### Data set of lattice parameter b and mean nearest-neighbour distance for crystals of space group Pnma that contain sulfur

For 7 crystals of space group Pnma that contain sulfur, the table reports the lattice parameter b and mean nearest-neighbour distance. These are calculated values: VASP was used with r2SCAN+rVV10 throughout.

```
crystal  b (Å)  mean nearest-neighbour distance (Å)
BiSI      4.17                                2.806
BiSBr     4.06                                2.754
SbSI      4.09                                2.692
Bi2S3     3.99                                2.666
SnS       3.96                                2.633
GeS       3.61                                2.427
MoS3      4.42                                2.184
```

In this table, the mean nearest-neighbour distance and the lattice parameter b show no clear relation to each other. The largest lattice parameter b in the table belongs to MoS3, at 4.42 Å. The smallest belongs to GeS, at 3.61 Å.